Crystals of space group R32 compared by lattice parameters a

We calculate the lattice parameters a of 15 crystals of space group R32. We use r2SCAN+D3(BJ) and run the calculations in the unnamed code. The table below shows the results. The column of mean atomic mass needs no calculation. The formula determines it.

| crystal | a (Å) | mean atomic mass (u) |
|---|---|---|
| ScB2N3 | 4.56 | 18 |
| ScGa3O6 | 5.06 | 35 |
| Al5W | 4.86 | 53 |
| YInO3 | 5.62 | 50 |
| GaInO3 | 5.26 | 47 |
| AlInS3 | 6.31 | 48 |
| Al5Mo | 4.87 | 38 |
| InB2N3 | 4.42 | 30 |
| TiAl5 | 4.94 | 30 |
| TaAl5 | 4.97 | 53 |
| AlB2N3 | 4.67 | 15 |
| AlInO3 | 5.17 | 38 |
| YTlO3 | 5.73 | 68 |
| LaYAl2O6 | 5.30 | 38 |
| GaB2N3 | 4.71 | 22 |

- At the top of the lattice parameter a scale stands AlInS3, with 6.31 Å. At the bottom stands InB2N3, with 4.42 Å.
- Crystals with a higher mean atomic mass mostly have a larger lattice parameter a as well.
- An exception is Al5W against LaYAl2O6: Al5W has the higher mean atomic mass of the two (53 u against 38 u), yet its lattice parameter a of 4.86 Å is smaller than that of LaYAl2O6 (5.30 Å).
- Follow one element down its group: AlB2N3 4.67 Å, GaB2N3 4.71 Å, InB2N3 4.42 Å. The lattice parameter a does not change in one direction.
- The 4 crystals that contain boron have a mean lattice parameter a of 4.59 Å. The others have a mean of 5.28 Å.